## Calculated defect formation energy, maximum shift of a host atom and outward shift of the neighbours for germanium vacancies

This table gives computed defect formation energy, maximum shift of a host atom and outward shift of the neighbours for 6 germanium vacancies. The calculations used PET-OMat-S as implemented in UPET.

```
crystal      crystal structure                                                defect  defect formation energy (eV)  max. shift of a host atom (Å)  mean outward shift of neighbours (Å)
Si3Ge7                     R3m            Ge vacancy (site 1 of 7), cell of 29 atoms                           2.3                            2.2                                -0.608
Si3Ge4Sn                   R3m            Ge vacancy (site 6 of 8), cell of 47 atoms                           2.5                            2.1                                -0.626
Si5Ge3                    Amm2  Ge vacancy (next to 1 Ge and 3 Si), cell of 31 atoms                           3.2                            0.6                                -0.280
SiGe6                     C2/m            Ge vacancy (site 2 of 6), cell of 41 atoms                           2.4                            0.4                                -0.362
ScFeGe                   P-62m  Ge vacancy (next to 3 Fe and 6 Sc), cell of 26 atoms                           3.1                            0.1                                -0.001
Ti4Pt4SiGe3               Amm2            Ge vacancy (site 2 of 2), cell of 23 atoms                           3.5                            0.0                                 0.022
```

The outward shift of the neighbours reaches its maximum of 0.022 Å for the Ge vacancy in Ti4Pt4SiGe3. Its minimum, -0.626 Å, belongs to the Ge vacancy in Si3Ge4Sn. In most cases, the crystals with a larger outward shift of the neighbours have a smaller maximum shift of a host atom. The trend does not hold for the Ge vacancy in Si3Ge7 and the Ge vacancy in Si3Ge4Sn. The Ge vacancy in Si3Ge7 has an outward shift of the neighbours of -0.608 Å, which is larger than the -0.626 Å of the Ge vacancy in Si3Ge4Sn. Its maximum shift of a host atom of 2.2 Å is still larger than the 2.1 Å of the Ge vacancy in Si3Ge4Sn. The pure elements serve as the source and sink of atoms for each defect energy. All defects are neutral.